UPET calculations with PET-OMat-S supplied the distance to the site's neighbours and change in volume per atom of the 8 point defects in crystals that contain tin tabulated below.

\begin{tabular}{lrrrr}
\hline
crystal & crystal structure & defect & mean distance to neighbours (Å) & change in volume (\%) \\
\hline
Sn3Te2Se & P-3m1 & P-doped, −0.75\% biaxial strain in the (0001) plane, cell of 24 atoms & 2.889 & -1.7 \\
Sn2TeS3 & Ima2 & 8.33\% Cl & 2.851 & 1.8 \\
CdSnB4 & Pmmm & 25\% As & 2.742 & -2.1 \\
GeSnO4 & P-42\_1m & Ga-doped, cell of 24 atoms & 2.016 & -2.0 \\
KSnAs & P6\_3mc & Ga-doped, cell of 24 atoms & 2.601 & -1.1 \\
Rb2SnBr6 & Fm-3m & 16.7\% Te & 2.803 & -0.2 \\
Cu5AgSn2 & Pmm2 & 25\% Sb & 2.890 & 0.9 \\
Si2Ge3Sn & Pmn2\_1 & B-doped, cell of 24 atoms & 2.156 & -3.7 \\
\hline
\end{tabular}

In most cases, a crystal whose distance to the site's neighbours is larger also has a larger change in volume per atom. P-doped Sn3Te2Se runs against this tendency: its distance to the site's neighbours of 2.889 Å is larger than that of Rb2SnBr6 with 16.7% Te (2.803 Å), yet its change in volume per atom, −1.7 %, is smaller than the −0.2 % of Rb2SnBr6 with 16.7% Te. P-doped Sn3Te2Se and Cu5AgSn2 with 25% Sb have nearly the same distance to the site's neighbours, 2.889 Å and 2.890 Å, but clearly different changes in volume per atom, −1.7 % and 0.9 %.